# Table of elastic constant C44, Poisson's ratio, elastic constant C12 and transverse speed of sound: crystals of space group R-3m that contain selenium

For 7 crystals of space group R-3m that contain selenium, the table shows elastic constant C44, Poisson's ratio, elastic constant C12 and transverse speed of sound. These are results of PBEsol calculations run in VASP 6.6.1.

```
crystal      C44 (GPa)  Poisson's ratio  C12 (GPa)  transverse speed of sound (km/s)
Sc2AsSe          74.06           0.2392      46.57                               3.3
SrMgSe2          35.04           0.2636      35.28                               2.6
MgCdSe2          36.34           0.2732      41.30                               2.5
Cd2SeS           38.44           0.3109      55.47                               2.3
GeSb2Te2Se2      55.14           0.2563      21.82                               2.2
SnPbSe2          50.02           0.2580      26.45                               2.1
LaTlSe2          26.40           0.2791      23.21                               1.8
```

- At the top of the range in Poisson's ratio stands Cd2SeS, with 0.3109. At the bottom stands Sc2AsSe, with 0.2392.
- A higher Poisson's ratio tends to go with a lower elastic constant C44, though not in every case.
- Cd2SeS and SrMgSe2 are an exception. The Poisson's ratio of Cd2SeS, 0.3109, exceeds that of SrMgSe2, 0.2636, yet the elastic constant C44 of Cd2SeS is higher: 38.44 GPa against 35.04 GPa.